## Calculated mean nearest-neighbour distance and lattice parameter b across crystals of space group Fmm2 that contain sulfur

The values of mean nearest-neighbour distance and lattice parameter b in the table come from PET-MAD-S 1.6 calculations in UPET 0.3.1 on 8 crystals of space group Fmm2 that contain sulfur.

```
crystal	mean nearest-neighbour distance (Å)	b (Å)
TiZnCu2Se2S2	2.32	7.746
ZnCu2SnSe2S2	2.36	7.859
Zn2AlAgSe2S2	2.36	8.071
MgZnCd2Se2S2	2.45	8.267
Pb2SeS3	2.47	8.831
Pb2Se3S	2.60	9.044
Na2HgSnTe2S2	2.61	9.018
CsRbPt3S4	2.65	10.866
```

A larger lattice parameter b tends to go with a larger mean nearest-neighbour distance in this set. Pb2Se3S and Na2HgSnTe2S2 run against this tendency: Pb2Se3S has the larger lattice parameter b of the two (9.044 Å against 9.018 Å), yet its mean nearest-neighbour distance, 2.60 Å, is smaller than that of Na2HgSnTe2S2, 2.61 Å. The table places CsRbPt3S4 at the top in mean nearest-neighbour distance, with 2.65 Å, and TiZnCu2Se2S2 at the bottom, with 2.32 Å.